## Defect formation energy and density of states near the Fermi level calculated for point defects in crystals that contain palladium

The following table gives the defect formation energy and density of states near the Fermi level of 10 point defects in crystals that contain palladium, as calculated in Quantum ESPRESSO with PBEsol.

```
crystal   crystal structure                                                                       defect  defect formation energy (eV)  DOS within 0.4 eV of the Fermi level (states/eV per atom)
AgPd2Sn2               P3m1                                          Pd-on-Ag antisite, cell of 30 atoms                         -0.37                                                       0.34
FePd3            Cu3Au type                                          Pd-on-Fe antisite, cell of 32 atoms                          0.23                                                       0.97
PdSe              NiAs type                                                 Pd vacancy, cell of 35 atoms                          0.39                                                       0.55
Co3PdSi4                 R3            Pd-on-Si antisite (next to 6 Co, 1 Pd and 6 Si), cell of 32 atoms                          0.65                                                       0.37
PdPtW                  Imm2  Pd-on-W antisite, −1.2% biaxial strain in the (001) plane, cell of 27 atoms                          0.68                                                       0.62
ZnPd6Pb              P4/mmm                                          Pd-on-Pb antisite, cell of 32 atoms                          1.07                                                       0.89
TlPd5As              P4/mmm                           Tl-on-Pd antisite (12-fold site), cell of 28 atoms                          1.69                                                       0.30
NiPdGe               Pmn2_1                            Ge-on-Pd antisite (site 1 of 2), cell of 24 atoms                          1.74                                                       0.43
LiPd7                 Fm-3m                                 Pd vacancy (next to 12 Pd), cell of 31 atoms                          1.76                                                       1.11
Pd4SiGe                 P-6                                   Si vacancy (site 1 of 2), cell of 35 atoms                          3.23                                                       0.32
```

There is no clear connection between the defect formation energy and the density of states near the Fermi level of these crystals. Two crystals with nearly equal defect formation energy are the Ge-on-Pd antisite in NiPdGe (1.74 eV) and the Pd vacancy in LiPd7 (1.76 eV). Their density of states near the Fermi level still differs clearly: 0.43 states/eV per atom for the Ge-on-Pd antisite in NiPdGe, 1.11 states/eV per atom for the Pd vacancy in LiPd7. At the upper end of the density of states near the Fermi level values is the Pd vacancy in LiPd7, with 1.11 states/eV per atom. At the lower end is the Tl-on-Pd antisite in TlPd5As, with 0.30 states/eV per atom.